## The degree of spin polarisation near the Fermi level and formation energy of crystals of space group P-4m2

The following table gives calculated values for 14 crystals of space group P-4m2: the degree of spin polarisation near the Fermi level and formation energy, obtained with PBE in GPAW. Some of these crystals exist only on paper, and calculations like these do not show which of them can be made.

| crystal | degree of spin polarisation (%) | formation energy (eV/atom) |
|---|---|---|
| TiNbO4 | 89.8 | −2.648 |
| Li2VS2 | 88.9 | −0.951 |
| Li2VSe2 | 99.2 | −0.820 |
| Li2HfCoP2 | 69.0 | −0.708 |
| Li2TiCoAs2 | 36.9 | −0.657 |
| Li2VTe2 | 100.0 | −0.548 |
| Li2FeTe2 | 94.7 | −0.479 |
| Fe3Pd3Pt2 | 57.4 | −0.124 |
| Fe3Co3Pt2 | 59.9 | −0.091 |
| Co2NiIrGe2 | 72.6 | −0.046 |
| Mn3Co3Pt2 | 0.4 | −0.029 |
| MnCo4Ni3 | 41.6 | 0.006 |
| Mn3Fe3Pt2 | 10.1 | 0.017 |
| VGeSnC | 27.5 | 0.547 |

The degree of spin polarisation near the Fermi level mostly runs against the formation energy: crystals with a higher formation energy generally show a lower degree of spin polarisation near the Fermi level. An exception can be seen in Co2NiIrGe2 and Li2TiCoAs2. With a formation energy of −0.046 eV/atom against −0.657 eV/atom, Co2NiIrGe2 has the higher formation energy, and still its degree of spin polarisation near the Fermi level is higher: 72.6 % against 36.9 % for Li2TiCoAs2.